## Calculated volume per atom and band gap of crystals that contain oxygen

The table below lists the volume per atom and band gap of 11 crystals that contain oxygen, all calculated with optB88-vdW in VASP 6.6.1.

```
crystal                    volume per atom (Å³)  band gap (eV)
SiGeO4 (I-4)                              15.08            4.4
BaZrO3 (cubic perovskite)                 15.07            3.2
NaLiNb2O6 (R3)                            11.72            3.1
Ba2SnO4 (I4/mmm)                          16.67            2.6
HfPbO3 (cubic perovskite)                 14.14            2.5
Ge2Bi2O7 (Fd-3m)                          12.37            2.1
V2O5 (P2_1/m)                             11.54            1.4
In2O3 (R-3c)                              13.12            1.0
SnO2 (rutile)                             12.48            0.7
IrWO4 (Cmmm)                              11.30            0.0
CoPtO2 (R-3m)                             10.50            0.0
```

As a rule, the volume per atom and the band gap rise together here, although the rule need not hold for every pair. Not every pair follows this. Although In2O3 has a larger volume per atom than NaLiNb2O6 (13.12 Å³ against 11.72 Å³), its band gap is smaller (1.0 eV against 3.1 eV).

Likewise, Ba2SnO4 and BaZrO3 do not follow the tendency. For Ba2SnO4 we find a volume per atom of 16.67 Å³ and a band gap of 2.6 eV, for BaZrO3 a volume per atom of 15.07 Å³ and a band gap of 3.2 eV. So Ba2SnO4 has the larger volume per atom, while its band gap is smaller. The volume per atom ranges from 10.50 Å³ for CoPtO2 up to 16.67 Å³ for Ba2SnO4.